This entry gives the calculated band gap and effective electron mass for 6 crystals of space group C2/m, obtained with r2SCAN in GPAW. A separate method, r2SCAN+D3(BJ), supplies the relaxed crystal structures used here. The formula of each crystal fixes its mean atomic mass, so this column is not a calculated result.

```
crystal   mean atomic mass (u)  band gap (eV)  electron mass (mₑ)
AlTe                      77.3          1.793                0.45
Hf2SnS6                   74.2          1.031                0.60
GaTe                      98.7          1.312                0.24
NbSeSBr2                  72.7          1.215                1.34
PtSnS4                    73.7          1.017                0.44
InTe                     121.2          1.083                0.16
```

Crystals with a higher mean atomic mass tend to have a smaller effective electron mass, though not in every case. Compared with PtSnS4, AlTe has a higher mean atomic mass (77.3 u against 73.7 u) and still an effective electron mass that is larger (0.45 mₑ against 0.44 mₑ).

NbSeSBr2 shows the largest effective electron mass in the table, at 1.34 mₑ, while InTe shows the smallest effective electron mass, at 0.16 mₑ. Among the crystals that contain sulfur, 3 in number, the effective electron mass averages 0.79 mₑ. Among the rest it averages 0.28 mₑ.